For 12 crystals of space group C2/m, the volume per atom and band gap given here were computed at the vdW-DF-C09 level using SIESTA.

```
crystal,volume per atom (Å³),band gap (eV)
CdSn3Se4,26.374,0.000
BaSi2,24.885,0.000
Si3SnO8,9.005,2.815
Si3GeO8,8.370,3.377
BiSbTe4,32.375,0.000
Sr2HfTaO6,13.285,0.000
NaAgO2,12.746,0.404
Hf2SiGeO8,10.675,1.366
Ca3V2O8,12.627,3.405
SiGePb2O8,11.510,0.336
Zr2Al2O7,12.193,3.354
AgBiCl4,26.334,1.436
```

Of the crystals in the table, 8 contain oxygen. Their mean band gap is 1.882 eV, while that of the rest is 0.359 eV. Taken as a whole, the entries with a larger band gap show a smaller volume per atom in most cases. The trend does not hold for Ca3V2O8 and Si3SnO8. Although the band gap of Ca3V2O8 is larger (3.405 eV compared with 2.815 eV), its volume per atom of 12.627 Å³ is larger than the 9.005 Å³ of Si3SnO8. A further exception is AgBiCl4 compared with SiGePb2O8: the band gap of AgBiCl4 is larger (1.436 eV against 0.336 eV), yet its volume per atom is larger (26.334 Å³ against 11.510 Å³).